# Results for crystals of space group R-3: volume per atom and band gap

For 10 crystals of space group R-3, the volume per atom and band gap were calculated with PBEsol using GPAW, and the results are collected in the table below. The mean atomic mass column is taken from the formula rather than from the calculations.

```
crystal   mean atomic mass (u)  volume per atom (Å³)  band gap (eV)
CaHgC2O6                    36                12.222          2.176
AlInTe3                    105                28.957          0.000
CaMg3Te8                    94                29.925          1.198
MgGeH6                      13                 8.697          0.262
Mo6SnS8                     63                17.897          0.000
SrTiO3                      37                13.069          3.694
Al6Ag                       39                16.370          0.000
CoSnO3                      45                11.211          0.000
InMo6Se8                    88                20.325          0.000
Si                          28                17.807          0.000
```

- Of the crystals listed, CaMg3Te8 has the largest volume per atom (29.925 Å³) and MgGeH6 the smallest (8.697 Å³).
- Crystals with a larger volume per atom generally have a higher mean atomic mass as well, although the trend is not without exceptions.
- Compare Si with CoSnO3: the former has the larger volume per atom, at 17.807 Å³ against 11.211 Å³, but its mean atomic mass of 28 u is lower than the 45 u of CoSnO3.